The following table gives the minimum direct gap and mean nearest-neighbour distance of 7 crystals that contain titanium, as calculated in VASP with SCAN.

| crystal | minimum direct gap (eV) | mean nearest-neighbour distance (Å) |
|---|---|---|
| TiGeO4 (Cmmm) | 1.669 | 1.9084 |
| MgTiN2 (R-3m) | 1.705 | 2.1076 |
| SrTiAl2O6 (I-42m) | 1.926 | 1.9547 |
| TiGeO3 (cubic perovskite) | 2.429 | 2.0873 |
| LaTiAlGeO6 (F-43m) | 2.943 | 2.0439 |
| Zr2HfTiO8 (C222) | 3.440 | 2.0078 |
| MgZrTiO5 (Amm2) | 3.561 | 1.9599 |

The minimum direct gap ranges from 1.669 eV for TiGeO4 to 3.561 eV for MgZrTiO5. In this table, the mean nearest-neighbour distance and the minimum direct gap show no clear relation to each other. Although SrTiAl2O6 and MgZrTiO5 share almost the same mean nearest-neighbour distance (1.9547 Å against 1.9599 Å), the minimum direct gap of SrTiAl2O6 is 1.926 eV and that of MgZrTiO5 is 3.561 eV.